Table of bulk modulus and shear modulus for crystals that contain carbon

For 8 crystals that contain carbon, the bulk modulus and shear modulus were calculated with SevenNet-l3i5 using SevenNet 0.13.0, and the results are given below.

\begin{tabular}{lrr}
\hline
crystal & bulk modulus (GPa) & shear modulus (GPa) \\
\hline
GeSn2C (P-4m2) & 71.71 & 14.74 \\
Al4Ga8C3 (C2) & 53.71 & 14.80 \\
Al5Ga7C3 (P1) & 54.41 & 15.02 \\
Si2GeC (P-4m2) & 108.12 & 45.51 \\
Si3GeC2 (Cm) & 112.70 & 53.80 \\
Ti3NbAl2C2 (P-3m1) & 145.09 & 70.64 \\
Ta5AlSiC3 (R3m) & 197.15 & 81.74 \\
TaNbC2 (Pmmn) & 311.32 & 161.66 \\
\hline
\end{tabular}

A higher bulk modulus is, as a rule, accompanied by a higher shear modulus. GeSn2C departs from this pattern relative to Al4Ga8C3. Its bulk modulus is higher, 71.71 GPa against 53.71 GPa, while its shear modulus is lower, 14.74 GPa against 14.80 GPa.